### Table of band gap and ionisation energy for films that contain potassium

The table lists band gap and ionisation energy for 13 films that contain potassium, calculated at the PBE level with GPAW 26.7.0.

\begin{tabular}{lrrrr}
\hline
crystal & crystal structure & film & band gap (eV) & ionisation energy (eV) \\
\hline
CsKTe3(110) & Cmc2\_1 & 13.9 Å & 0.671 & 4.3 \\
KInTe2(101) & I4/mcm & 11.4 Å & 1.295 & 4.8 \\
KLaTi2O6(100) & I-42m & 8.3 Å & 2.268 & 5.9 \\
KTlI2(110) & P4/mmm & 9.2 Å & 2.343 & 5.2 \\
K2HCl(11-20) & R-3m & 8.6 Å & 2.963 & 4.0 \\
KH(001) & – & 11 Å, K at the surface & 3.052 & 3.8 \\
CsKI2(110) & – & 11 Å, K at the surface & 3.301 & 5.4 \\
CsKBr2(11-20) & R-3m & 7.5 Å & 3.535 & 5.2 \\
KCl(110) & rock salt & 6.8 Å & 4.069 & 5.6 \\
KNaCl2(11-20) & R-3m & 8.5 Å & 4.380 & 6.1 \\
K2BrCl(110) & P4/mmm & 6.6 Å & 4.603 & 6.1 \\
KNaGeF6(110) & F-43m & 11.7 Å & 5.247 & 8.3 \\
CsKY2F8(11-20) & – & 8 Å, Cs at the surface & 6.349 & 7.4 \\
\hline
\end{tabular}

Among these crystals, the largest band gap belongs to CsKY2F8(11-20) and the smallest band gap to CsKTe3(110). A higher ionisation energy generally goes with a larger band gap across these crystals.

The tendency does not hold for KLaTi2O6(100) and CsKBr2(11-20). With a higher ionisation energy (5.9 eV against 5.2 eV), KLaTi2O6(100) still has a smaller band gap (2.268 eV against 3.535 eV). The same deviation occurs for KInTe2(101) and KH(001). With an ionisation energy of 4.8 eV against 3.8 eV, KInTe2(101) has the higher ionisation energy, while its band gap (1.295 eV) is smaller than that of KH(001) (3.052 eV).